Results for Young's modulus and lattice parameter a of crystals of space group P-42m

Calculated values of the Young's modulus and lattice parameter a are given below for 11 crystals of space group P-42m. They were obtained with PET-MAD-S 1.6, using UPET.

\begin{tabular}{lrr}
\hline
crystal & Young's modulus (GPa) & a (Å) \\
\hline
Na2CuAgI4 & 6.94 & 6.510 \\
In4Sb2AsP & 58.99 & 6.239 \\
TiSi2Ge4Sn & 59.07 & 5.603 \\
MgZn2CdSe2S2 & 63.35 & 5.689 \\
Al4Sb2AsP & 86.39 & 5.859 \\
Ga4Sb2AsP & 90.36 & 5.835 \\
Al2GaBAs4 & 130.39 & 5.447 \\
Y2TiAlN4 & 140.86 & 4.850 \\
Si14GeC & 155.08 & 5.313 \\
ScAlGa2N4 & 221.51 & 4.579 \\
B4Sb2AsP & 247.54 & 4.933 \\
\hline
\end{tabular}

The Young's modulus tends to be lower where the lattice parameter a is larger. An exception is provided by Al4Sb2AsP and TiSi2Ge4Sn. The lattice parameter a is larger for Al4Sb2AsP, at 5.859 Å compared with 5.603 Å, yet the Young's modulus of Al4Sb2AsP is higher, at 86.39 GPa compared with 59.07 GPa.